Below you'll find band gaps of 8 crystals of space group Fm-3m that contain oxygen, as calculated with WC in FLEUR MaX-R8.1. Structures came from an earlier relaxation with PBE. The column for mean atomic mass doesn't depend on the calculations at all, only on the formula.

| crystal | mean atomic mass (u) | band gap (eV) |
|---|---|---|
| TaFePb2O6 | 75 | 0.2 |
| MnHg2ReO6 | 74 | 0.0 |
| SrPb2TeO6 | 73 | 2.1 |
| Ba2YBiO6 | 67 | 1.9 |
| Ba2TaRuO6 | 65 | 0.0 |
| Ba2CaIrO6 | 60 | 0.0 |
| Sr2ZnReO6 | 52 | 0.0 |
| Sr2TaAlO6 | 48 | 3.6 |

The 3 crystals that contain strontium have a mean band gap of 1.9 eV, the others one of 0.4 eV. For these crystals, knowing the band gap tells you little about the mean atomic mass.